Collected below are 10 crystals that contain gallium and their transverse speed of sound, minimum direct gap, volume per atom and Poisson's ratio, each value the result of an LDA calculation in CP2K 2026.2.

```
crystal      structure  transverse speed of sound (km/s)  minimum direct gap (eV)  volume per atom (Å³)  Poisson's ratio
Sc2GaInS6           Cm                               2.7                     1.52                  20.4           0.2944
Al2GaInSb4       P-4m2                               2.4                     0.56                  29.5           0.2665
Al3GaSb4         P-43m                               2.6                     0.69                  28.2           0.2570
Al3GaSb2As2       Cmm2                               2.9                     0.56                  25.2           0.2561
Al2Ga2SbP3          Pm                               3.4                     0.56                  21.7           0.2540
AlGa2Sb3         I-4m2                               2.5                     0.50                  28.0           0.2499
AlGa2As3          P3m1                               3.0                     0.76                  22.2           0.2475
AlGa4Sb5          Imm2                               2.5                     0.39                  27.9           0.2473
Ga3Sb2P           Imm2                               2.7                     0.17                  24.8           0.2436
Ga4AsP3          I-42m                               3.4                     1.36                  20.3           0.2406
```

On average, the transverse speed of sound comes to 3.2 km/s for the 3 crystals that contain phosphorus, and to 2.7 km/s for the rest. Where the transverse speed of sound is higher, the volume per atom is mostly smaller. Not every pair fits. With a transverse speed of sound of 3.0 km/s, AlGa2As3 is ahead of Sc2GaInS6 at 2.7 km/s, but its volume per atom of 22.2 Å³ is larger than the 20.4 Å³ of Sc2GaInS6.